### Calculated density and volume per atom of crystals of space group P3m1

Using PBE in GPAW, we calculated the density and volume per atom of 8 crystals of space group P3m1, and the results are collected in the table below. The figure for mean atomic mass is no product of the calculations: the formula fixes it.

| crystal | density (g/cm³) | mean atomic mass (u) | volume per atom (Å³) |
|---|---|---|---|
| Si3Ge2C5 | 4.3 | 28.96 | 11.3 |
| Al3AsN2 | 3.7 | 30.65 | 13.9 |
| HfSi2GeO8 | 2.8 | 36.27 | 21.6 |
| HfTaVC3 | 11.3 | 74.40 | 11.0 |
| MgZn2Te3 | 4.8 | 89.64 | 31.0 |
| In3NiCu | 8.2 | 93.34 | 18.9 |
| Hg6Se5S | 7.5 | 135.87 | 30.2 |
| Hg3TeSeS | 7.4 | 140.07 | 31.5 |

As a loose trend, the volume per atom is larger in those crystals whose mean atomic mass is higher. The trend is not without exceptions. The mean atomic mass of HfTaVC3 is higher than that of Al3AsN2, 74.40 u compared with 30.65 u, but the volume per atom of HfTaVC3 is smaller: 11.0 Å³ against 13.9 Å³. Of all the crystals here, Hg3TeSeS has the largest volume per atom, at 31.5 Å³, and HfTaVC3 the smallest volume per atom, at 11.0 Å³.